Calculated minimum optical phonon frequency and band gap across crystals of space group C2/m that contain oxygen

The table below collects the calculated minimum optical phonon frequency and band gap of 7 crystals of space group C2/m that contain oxygen, obtained with PBEsol in the unnamed plane-wave code. As for the mean atomic mass, it follows from the formula and involves no calculation.

| crystal | mean atomic mass (u) | min. optical phonon at Γ (cm⁻¹) | band gap (eV) |
|---|---|---|---|
| Lu2Pb2O7 | 79.7 | -144 | 1.058 |
| BaMg2Hg3O6 | 73.6 | 30 | 2.056 |
| NaCu7O4 | 44.3 | 32 | 0.874 |
| Ba2YTaO6 | 64.1 | 36 | 3.581 |
| SnO2 | 50.2 | 84 | 1.057 |
| ZrNbO4 | 41.4 | 87 | 0.000 |
| Li2FeCoO4 | 24.1 | 97 | 0.000 |

With 97 cm⁻¹, Li2FeCoO4 has the highest minimum optical phonon frequency in the table, and Lu2Pb2O7 has the lowest, at -144 cm⁻¹. Crystals with a higher minimum optical phonon frequency mostly have a lower mean atomic mass. Against this tendency, Ba2YTaO6 has a higher minimum optical phonon frequency than NaCu7O4 (36 cm⁻¹ against 32 cm⁻¹) but a higher mean atomic mass (64.1 u against 44.3 u).

Where the table lists a negative phonon frequency, the frequency is in fact imaginary, which shows that the structure cannot be stable in this form.